**Calculated density and volume per atom across crystals of space group Pmmm**

Using PBEsol in the unnamed plane-wave code, we calculated the density and volume per atom of 8 crystals of space group Pmmm, and the results are listed below. The mean atomic mass is not a calculated result. It follows directly from the formula.

```json
[
  {"crystal": "TiGeO4", "density (g/cm³)": 5.151, "volume per atom (Å³)": 9.91, "mean atomic mass (u)": 31},
  {"crystal": "BaSrCuO3", "density (g/cm³)": 6.025, "volume per atom (Å³)": 15.46, "mean atomic mass (u)": 56},
  {"crystal": "Zr3NbO8", "density (g/cm³)": 6.430, "volume per atom (Å³)": 10.64, "mean atomic mass (u)": 41},
  {"crystal": "Al4CoNi2Rh", "density (g/cm³)": 6.691, "volume per atom (Å³)": 12.01, "mean atomic mass (u)": 48},
  {"crystal": "NiIr2RuSi8", "density (g/cm³)": 7.318, "volume per atom (Å³)": 14.54, "mean atomic mass (u)": 64},
  {"crystal": "MnAlNiRh", "density (g/cm³)": 8.019, "volume per atom (Å³)": 12.61, "mean atomic mass (u)": 61},
  {"crystal": "BaZrHfPbO6", "density (g/cm³)": 8.252, "volume per atom (Å³)": 14.29, "mean atomic mass (u)": 71},
  {"crystal": "CoCuAgSn", "density (g/cm³)": 10.003, "volume per atom (Å³)": 14.49, "mean atomic mass (u)": 87}
]
```

- There is a general tendency for the volume per atom to be larger in crystals whose mean atomic mass is higher.
- Exceptions exist. Take BaZrHfPbO6: its mean atomic mass, 71 u, is higher than that of BaSrCuO3, 56 u. Yet its volume per atom, 14.29 Å³, is smaller than that of BaSrCuO3, 15.46 Å³.
- At the top end of the volume per atom range sits BaSrCuO3 with 15.46 Å³, and at the bottom end sits TiGeO4 with 9.91 Å³.